### Band gap and ionisation energy of films that contain oxygen

The table covers 10 films that contain oxygen. Its columns give the band gap and ionisation energy, as calculated with WC in Quantum ESPRESSO 7.5. All structures were first relaxed with PBEsol. The values were then calculated on these structures.

| crystal | crystal structure | film | band gap (eV) | ionisation energy (eV) |
|---|---|---|---|---|
| Sc2TiSiO7(010) | Cm | 4.3 Å | 3.242 | 5.31 |
| SiO2(110) | rutile | 11.8 Å | 3.926 | 7.97 |
| SrHfO3(100) | I4/mcm | 11.4 Å | 3.975 | 6.07 |
| La2Si3N4O3(100) | P-42_1m | 7.8 Å | 1.717 | 3.87 |
| KIO3(100) | P2_1/m | 8.3 Å | 3.526 | 6.29 |
| Sc2GaInO6(10-10) | P-3m1 | 11.7 Å | 2.007 | 5.40 |
| HfTiO4(100) | C2/m | 12.1 Å | 3.105 | 7.40 |
| MgZnO2(11-20) | P3m1 | 9.8 Å | 2.069 | 5.75 |
| YCuSO(11-20) | R3m | 11.4 Å | 1.517 | 3.98 |
| YPO4(100) | – | 10 Å, O at the surface | 5.018 | 7.28 |

Of the crystals in the table, YPO4(100) has the largest band gap, at 5.018 eV. YCuSO(11-20) has the smallest, at 1.517 eV. The table shows a tendency. The higher the ionisation energy, the larger the band gap, in most cases. HfTiO4(100) goes against this tendency when set beside SrHfO3(100). Its ionisation energy is higher (7.40 eV against 6.07 eV). Its band gap is smaller (3.105 eV against 3.975 eV). The ionisation energy of HfTiO4(100) and YPO4(100) is nearly the same (7.40 eV and 7.28 eV). Their band gap values, 3.105 eV and 5.018 eV, are clearly apart.